# Computed maximum shift of a host atom and outward shift of the neighbours for a set of zirconium vacancies in crystals that contain oxygen

Calculated values of maximum shift of a host atom and outward shift of the neighbours are given for 12 zirconium vacancies in crystals that contain oxygen. All calculations were carried out in MACE at the MACE-MPA-0 level.

```
crystal	crystal structure	defect	max. shift of a host atom (Å)	mean outward shift of neighbours (Å)
ZrTiO4	P2/c	Zr vacancy, cell of 35 atoms	1.312	0.279
ZrO2	Pca2_1	Zr vacancy, cell of 23 atoms	0.716	0.232
Zr3HfO8	P-42m	Zr vacancy (site 2 of 2), cell of 23 atoms	0.371	0.364
Zr3GeO8	I-42m	Zr vacancy (8-fold site), cell of 47 atoms	0.310	0.193
ZrTiGe2O8	Immm	Zr vacancy, cell of 47 atoms	0.248	0.046
Ba3Zr2O7	I4/mmm	Zr vacancy, cell of 23 atoms	0.239	0.088
ZrHfO4	Cmmm	Zr vacancy, cell of 23 atoms	0.197	0.187
ZrSiO	P4/nmm	Zr vacancy, cell of 23 atoms	0.186	0.168
Ba2ZrHfO6	P4/mmm	Zr vacancy, cell of 39 atoms	0.167	0.094
Ba2ZrTiO6	Fm-3m	Zr vacancy, cell of 39 atoms	0.163	0.123
Zr2SiGeO8	Cmm2	Zr vacancy (site 2 of 2), cell of 23 atoms	0.140	0.102
Ba4Zr3SnO12	P4/mmm	Zr vacancy (site 1 of 2), cell of 39 atoms	0.129	0.074
```

At the upper end of the range of maximum shift of a host atom lies the Zr vacancy in ZrTiO4 with 1.312 Å. At the lower end lies the Zr vacancy in Ba4Zr3SnO12 with 0.129 Å. The outward shift of the neighbours and the maximum shift of a host atom largely increase together: the larger the maximum shift of a host atom, the larger the outward shift of the neighbours in most cases. Against this tendency, the outward shift of the neighbours of the Zr vacancy in ZrTiGe2O8 (0.046 Å) is smaller than that of the Zr vacancy in Ba2ZrTiO6 (0.123 Å), even though the maximum shift of a host atom of the Zr vacancy in ZrTiGe2O8 (0.248 Å) is larger than that of the Zr vacancy in Ba2ZrTiO6 (0.163 Å). When the table is divided into the 3 crystals that contain titanium and the rest, mean values of the maximum shift of a host atom of 0.574 Å and 0.273 Å are found.